### Computed formation energy, minimum optical phonon frequency and lattice parameter c for a set of crystals of space group P4mm that contain chlorine

Calculated values of formation energy, minimum optical phonon frequency and lattice parameter c are reported here for 7 crystals of space group P4mm that contain chlorine. They were obtained with the unnamed plane-wave code at the PBE level.

```
crystal,formation energy (eV/atom),min. optical phonon at Γ (cm⁻¹),c (Å)
In2Ag2IBr2Cl,-0.523,11.5,9.822
Hf2Si2PCl,-0.808,91.5,8.088
Pb2BrClF2,-1.759,25.6,7.789
Cs2Rb2BrCl3,-1.906,28.2,8.329
La2BiClF2,-2.594,40.0,7.152
La2SbClF2,-2.678,47.2,7.112
La2AsClF2,-2.803,60.5,6.992
```

There is a broad tendency for the formation energy to increase with the lattice parameter c: entries with a larger lattice parameter c mostly show a higher formation energy. The trend does not hold for Cs2Rb2BrCl3 and Hf2Si2PCl. The lattice parameter c is larger for Cs2Rb2BrCl3 (8.329 Å) than for Hf2Si2PCl (8.088 Å), but the formation energy of Cs2Rb2BrCl3, -1.906 eV/atom, is lower than the -0.808 eV/atom of Hf2Si2PCl. Of the crystals listed, 4 contain fluorine. Their lattice parameter c averages 7.261 Å, whereas the remaining crystals average 8.746 Å.